### Calculated distance to the site's neighbours and substitution energy of point defects in crystals that contain gallium

Below are the distance to the site's neighbours and substitution energy of 11 point defects in crystals that contain gallium. All values come from calculations with PET-OMAD-S in UPET 0.3.1.

| crystal | crystal structure | defect | mean distance to neighbours (Å) | substitution energy (eV) |
|---|---|---|---|---|
| Al2GaAs2P | Cm | Se-doped, cell of 36 atoms | 2.534 | -0.277 |
| HfTiGa4 | I-4m2 | Si-doped, cell of 24 atoms | 2.825 | 0.039 |
| Ga2Mo2C | P6_3/mmc | Sn-doped, cell of 40 atoms | 2.913 | 0.231 |
| Ga3InSb4 | R3m | Sn-doped, cell of 32 atoms | 2.821 | 0.365 |
| GaIn2Sb3 | Pm | Sn-doped, cell of 24 atoms | 2.730 | 0.658 |
| AlGaIn2Sb4 | P3m1 | Pb-doped, −2.4% biaxial strain in the (0001) plane, cell of 32 atoms | 2.877 | 0.772 |
| Ga2CdO4 | spinel | In-doped, cell of 28 atoms | 2.169 | 0.878 |
| Ga2Cu | P4/mmm | Pb-doped, cell of 24 atoms | 2.851 | 0.998 |
| Nb2GaC | P6_3/mmc | Cd-doped, cell of 32 atoms | 3.001 | 1.144 |
| Li2GaIr | F-43m | Hg-doped, cell of 32 atoms | 2.671 | 1.284 |
| AlGa3P4 | P-42m | C-doped, +2.4% biaxial strain in the (001) plane, cell of 32 atoms | 2.038 | 2.598 |

The substitution energy gives no clear indication of the distance to the site's neighbours here. Of all entries, C-doped AlGa3P4 shows the highest substitution energy and Se-doped Al2GaAs2P the lowest, with 2.598 eV and -0.277 eV respectively. Here every defect is neutral, and atoms are exchanged with the pure elements when the energies are computed.